# A table of density and mean nearest-neighbour distance for crystals of space group P6_3mc

We calculated the density and mean nearest-neighbour distance of 12 crystals of space group P6_3mc with PBEsol. The calculations used VASP. The table gives the results. Unlike the other columns, the mean atomic mass needs no calculation. The formula gives it.

```
crystal   density (g/cm³)  mean nearest-neighbour distance (Å)  mean atomic mass (u)
CdHClO                4.6                               1.7260                    41
AlBiO4                3.2                               1.7740                    50
AlGa2N3               5.2                               1.9188                    35
SiSnC2                5.4                               1.9538                    43
AlTlCO                8.1                               2.0001                    65
LiRuN                 5.5                               2.0553                    41
TiCrAlC               4.8                               2.1604                    35
AlGa2P3               3.5                               2.3568                    43
AlGa2As3              4.8                               2.4521                    65
ZnTlGe                7.7                               2.6029                   114
ScAuGe                9.6                               2.6590                   105
NaSnSb                4.7                               3.0112                    88
```

- A trend links the two properties. When the mean atomic mass is higher, the mean nearest-neighbour distance is usually larger as well.
- Compare AlBiO4 with TiCrAlC. The mean atomic mass of AlBiO4 is higher, at 50 u against 35 u. But its mean nearest-neighbour distance is smaller, at 1.7740 Å against 2.1604 Å.
- Another exception involves AlTlCO and AlGa2P3. AlTlCO has the higher mean atomic mass, with 65 u compared with 43 u for AlGa2P3. Even so, its mean nearest-neighbour distance of 2.0001 Å is smaller than the 2.3568 Å of AlGa2P3.